The table below gives the electron affinity, band gap and ionisation energy of 6 films that contain silicon, all calculated with PBE+D3(BJ) in VASP 6.6.1. The structures had already been relaxed with LDA before any of these calculations.

```
crystal         crystal structure              film  electron affinity (eV)  band gap (eV)  ionisation energy (eV)
MgSiO3(10-11)                 R-3             3.9 Å                   2.322            2.9                   5.204
SiC(110)              zinc blende   6.1 Å, H-capped                   2.726            2.4                   5.167
SiGe3(10-10)               P6_3mc  13.6 Å, H-capped                   3.663            0.7                   4.322
SiGeSn2(11-20)                R3m   8.4 Å, H-capped                   3.677            0.8                   4.479
SiGe2C(11-20)                 R3m             3.5 Å                   4.131            0.7                   4.843
Si2GeN4(010)               P2_1/m             7.4 Å                   4.669            1.1                   5.751
```

If you compare two crystals, the one with the higher ionisation energy usually has the larger band gap as well. There are exceptions, such as SiGe2C(11-20) compared with SiGeSn2(11-20). The ionisation energy is higher for SiGe2C(11-20), at 4.843 eV rather than 4.479 eV, and yet the band gap is smaller, at 0.7 eV rather than 0.8 eV.